Point defects in crystals that contain magnesium: maximum gap near the Fermi level and defect formation energy

Values of maximum gap near the Fermi level and defect formation energy for 8 point defects in crystals that contain magnesium follow. They were calculated with PBEsol in VASP.

\begin{tabular}{lrrrr}
\hline
crystal & crystal structure & defect & max. gap near the Fermi level (eV) & defect formation energy (eV) \\
\hline
MgAlInO4 & R3m & Mg vacancy, cell of 27 atoms & 2.306 & 9.12 \\
MgSiN2 & Pna2\_1 & Mg vacancy, cell of 31 atoms & 3.521 & 6.37 \\
MgZnO2 & P3m1 & Zn vacancy, cell of 35 atoms & 1.936 & 5.77 \\
MgZn2O3 & P3m1 & O vacancy (site 1 of 6), cell of 35 atoms & 0.754 & 5.42 \\
Mg2ZnCdTe4 & Pm & Te vacancy (next to 1 Cd, 1 Mg and 2 Zn), cell of 31 atoms & 1.389 & 2.94 \\
MgSe2O5 & Pbcn & O vacancy (site 2 of 3), cell of 31 atoms & 1.645 & 2.67 \\
MgZnSe2 & P3m1 & Zn-on-Mg antisite (site 2 of 3), cell of 36 atoms & 1.518 & 1.10 \\
MgZr2PbS6 & Pmm2 & Pb interstitial, cell of 31 atoms & 0.785 & 0.23 \\
\hline
\end{tabular}

The Mg vacancy in MgSiN2 has the largest maximum gap near the Fermi level (3.521 eV), the O vacancy in MgZn2O3 the smallest maximum gap near the Fermi level (0.754 eV). Crystals with a larger maximum gap near the Fermi level mostly have a higher defect formation energy. Compared with the O vacancy in MgZn2O3, the Zn-on-Mg antisite in MgZnSe2 has the larger maximum gap near the Fermi level (1.518 eV against 0.754 eV), yet its defect formation energy of 1.10 eV is lower than the 5.42 eV of the O vacancy in MgZn2O3. Only neutral defects are considered, and atoms are exchanged with the pure elements.